Using PBE in VASP, we computed the volume per atom and longitudinal speed of sound of 7 crystals of space group P6_3mc. The table summarizes what came out.

| crystal | volume per atom (Å³) | longitudinal speed of sound (km/s) |
|---|---|---|
| K6ZnTe4 | 40.241 | 2.896 |
| TiSiC2 | 11.834 | 8.918 |
| CdO | 17.115 | 4.353 |
| MgCd2Te3 | 35.683 | 3.240 |
| Ga2InP3 | 22.683 | 5.398 |
| ZnO | 12.399 | 5.824 |
| Ga2InN3 | 13.171 | 6.367 |

The longitudinal speed of sound spans a range from 2.896 km/s for K6ZnTe4 up to 8.918 km/s for TiSiC2. Sorting by longitudinal speed of sound and by volume per atom gives broadly opposite orders, since crystals with a higher longitudinal speed of sound tend to have a smaller volume per atom. A counterexample: Ga2InP3 (longitudinal speed of sound 5.398 km/s, volume per atom 22.683 Å³) and CdO (longitudinal speed of sound 4.353 km/s, volume per atom 17.115 Å³). The longitudinal speed of sound of Ga2InP3 is higher, yet its volume per atom is larger. Volumes from PBE tend to be slightly larger than measured ones, which makes the densities slightly too low.